**Crystals of space group Pmm2 that contain carbon: lattice parameter a and bulk modulus**

We report here the lattice parameter a and bulk modulus of 15 crystals of space group Pmm2 that contain carbon, each calculated with MACE-MPA-0 in MACE 0.3.16.

| crystal | a (Å) | bulk modulus (GPa) |
|---|---|---|
| Si2Ge3SnPbC | 4.0183 | 46.16 |
| Si2Ge3Sn2C | 3.8928 | 57.42 |
| Ge2SnPb3C2 | 3.9292 | 59.41 |
| GeSnPb3C3 | 3.7809 | 79.13 |
| SiGeSnPb2C3 | 3.6960 | 87.02 |
| Ti2SiC | 2.7304 | 124.42 |
| Si3GeSnC3 | 3.2622 | 136.36 |
| Hf2Ti2CN3 | 3.1431 | 273.75 |
| Nb2RuWC4 | 2.8727 | 314.92 |
| Nb2VWC4 | 2.8292 | 338.59 |
| TiWC2 | 2.7806 | 339.25 |
| TiNbW2C4 | 2.9479 | 359.12 |
| Ta2WMoC4 | 2.8556 | 368.70 |
| CrW2MoC4 | 2.8533 | 382.93 |
| NbW2MoC4 | 2.9147 | 408.71 |

Among the crystals listed, the largest lattice parameter a is found for Si2Ge3SnPbC, at 4.0183 Å, while Ti2SiC has the smallest, at 2.7304 Å. Across the table, lattice parameter a and bulk modulus broadly move in opposite directions. For TiNbW2C4 and Ti2SiC, the trend does not hold: the lattice parameter a is 2.9479 Å for TiNbW2C4 and 2.7304 Å for Ti2SiC, whereas the bulk modulus is 359.12 GPa and 124.42 GPa, respectively, so the bulk modulus of TiNbW2C4 is higher. The 6 crystals that contain germanium have a mean lattice parameter a of 3.7632 Å, compared with 2.8808 Å for the rest. The lattice parameter a hardly distinguishes Ti2SiC (2.7304 Å) from TiWC2 (2.7806 Å), but the bulk modulus does, at 124.42 GPa and 339.25 GPa.